**Computed outward shift of the neighbours, maximum shift of a host atom and defect formation energy in point defects in crystals that contain titanium**

This table holds the outward shift of the neighbours, maximum shift of a host atom and defect formation energy of 12 point defects in crystals that contain titanium. All values were computed in UPET at the PET-OMat-S level.

```
crystal    crystal structure                                                       defect  mean outward shift of neighbours (Å)  max. shift of a host atom (Å)  defect formation energy (eV)
ZrTiS4                P2_1/m          S vacancy (next to 1 Ti and 2 Zr), cell of 23 atoms                                 0.313                           0.54                          1.86
Zr2TiTe6                   –  Te vacancy (next to 2 Ti and 1 Zr), sheet, cell of 26 atoms                                 0.358                           0.40                          1.68
TiSn3TeS7                R3m                    S vacancy (site 3 of 3), cell of 23 atoms                                 0.215                           0.22                          1.00
HfTiC2                  R-3m                                  C vacancy, cell of 27 atoms                                 0.104                           0.14                          0.66
TiNbCo4                F-43m                          Nb-on-Co antisite, cell of 24 atoms                                 0.050                           0.12                          1.02
NaTi2BiO6                 R3                          Bi-on-Na antisite, cell of 40 atoms                                -0.066                           0.11                          3.26
TiMo                    Cmmm                          Ti-on-Mo antisite, cell of 32 atoms                                 0.013                           0.09                          0.03
TiPt8                 I4/mmm        Pt vacancy (next to 11 Pt and 1 Ti), cell of 26 atoms                                -0.047                           0.08                          1.55
TiAl                 WC type                                 Ti vacancy, cell of 35 atoms                                 0.032                           0.07                          1.64
Ti4CN3                 P-3m1                    N vacancy (site 2 of 2), cell of 31 atoms                                 0.057                           0.07                          3.01
HfTiN                 Pmn2_1                          Ti-on-Hf antisite, cell of 24 atoms                                -0.050                           0.06                         -0.05
TiMoN2                 P-6m2                          Mo-on-Ti antisite, cell of 36 atoms                                -0.011                           0.03                          2.08
```

Sorting by maximum shift of a host atom roughly sorts by outward shift of the neighbours as well, in the same direction. The Bi-on-Na antisite in NaTi2BiO6 and the Ti vacancy in TiAl go the other way. Although the maximum shift of a host atom of the Bi-on-Na antisite in NaTi2BiO6 is larger (0.11 Å versus 0.07 Å), its outward shift of the neighbours of -0.066 Å is smaller than the 0.032 Å found for the Ti vacancy in TiAl. The outward shift of the neighbours is largest for the Te vacancy in Zr2TiTe6 (0.358 Å) and smallest for the Bi-on-Na antisite in NaTi2BiO6 (-0.066 Å). Each defect is neutral, and its energy assumes that atoms are exchanged with the pure elements.